Here we report calculated maximum gap near the Fermi level and distance to the site's neighbours for 6 silver-doped crystals that contain selenium. All values come from r2SCAN calculations run in VASP.

```
crystal     crystal structure                      defect  max. gap near the Fermi level (eV)  mean distance to neighbours (Å)
Be2GaCuSe4              I-42m  Ag-doped, cell of 32 atoms                               1.997                            2.545
Cu2ZnSnSe4              I-42m  Ag-doped, cell of 32 atoms                               0.312                            2.597
ZnCd3Se2S2               P3m1  Ag-doped, cell of 32 atoms                               1.208                            2.599
Al2CdSe4                  I-4  Ag-doped, cell of 35 atoms                               2.086                            2.612
LiGaSe2                 I-42d  Ag-doped, cell of 32 atoms                               2.327                            2.631
MgPbSe2                  R-3m  Ag-doped, cell of 28 atoms                               1.193                            2.866
```

Looking at the distance to the site's neighbours, the largest value belongs to Ag-doped MgPbSe2 (2.866 Å) and the smallest to Ag-doped Be2GaCuSe4 (2.545 Å). Comparing the maximum gap near the Fermi level with the distance to the site's neighbours, no clear trend emerges across these crystals.